## Table of crystals that contain thorium with formation energy and mean nearest-neighbour distance

Here we collect formation energy and mean nearest-neighbour distance of 14 crystals that contain thorium, each value calculated with PET-OMat-S using UPET.

```json
[
  {"crystal": "ThWB4", "structure": "Cmmm", "formation energy (eV/atom)": -0.5395, "mean nearest-neighbour distance (Å)": 2.063},
  {"crystal": "ThCr2Si2", "structure": "I4/mmm", "formation energy (eV/atom)": -0.4427, "mean nearest-neighbour distance (Å)": 2.571},
  {"crystal": "ThN", "structure": "rock salt", "formation energy (eV/atom)": -1.6261, "mean nearest-neighbour distance (Å)": 2.586},
  {"crystal": "Th2GdFe9", "structure": "R3m", "formation energy (eV/atom)": -0.0349, "mean nearest-neighbour distance (Å)": 2.614},
  {"crystal": "ThCo2", "structure": "I4/mmm", "formation energy (eV/atom)": 0.1683, "mean nearest-neighbour distance (Å)": 2.628},
  {"crystal": "ThSi2", "structure": "I4_1/amd", "formation energy (eV/atom)": -0.6153, "mean nearest-neighbour distance (Å)": 2.648},
  {"crystal": "ThPd2Ge2", "structure": "I4/mmm", "formation energy (eV/atom)": -0.8125, "mean nearest-neighbour distance (Å)": 2.666},
  {"crystal": "ThPt2Ge2", "structure": "I4/mmm", "formation energy (eV/atom)": -0.8214, "mean nearest-neighbour distance (Å)": 2.677},
  {"crystal": "ThCoAu", "structure": "P6_3/mmc", "formation energy (eV/atom)": -0.3288, "mean nearest-neighbour distance (Å)": 2.741},
  {"crystal": "ThP2", "structure": "Pnma", "formation energy (eV/atom)": -1.1128, "mean nearest-neighbour distance (Å)": 2.742},
  {"crystal": "ThPdSn", "structure": "half-Heusler", "formation energy (eV/atom)": -0.8809, "mean nearest-neighbour distance (Å)": 2.943},
  {"crystal": "ThPb", "structure": "I4_1/amd", "formation energy (eV/atom)": -0.2375, "mean nearest-neighbour distance (Å)": 3.319},
  {"crystal": "ThSn3", "structure": "Cu3Au type", "formation energy (eV/atom)": -0.4619, "mean nearest-neighbour distance (Å)": 3.369},
  {"crystal": "ThPb", "structure": "P4/mmm", "formation energy (eV/atom)": -0.2757, "mean nearest-neighbour distance (Å)": 3.442}
]
```

ThPb (P4/mmm) has the largest mean nearest-neighbour distance in the table, at 3.442 Å, and ThWB4 the smallest, at 2.063 Å. We find no clear link between the mean nearest-neighbour distance and the formation energy for these crystals. ThN matches ThCo2 closely in mean nearest-neighbour distance (2.586 Å against 2.628 Å) but not in formation energy, where it has -1.6261 eV/atom against 0.1683 eV/atom.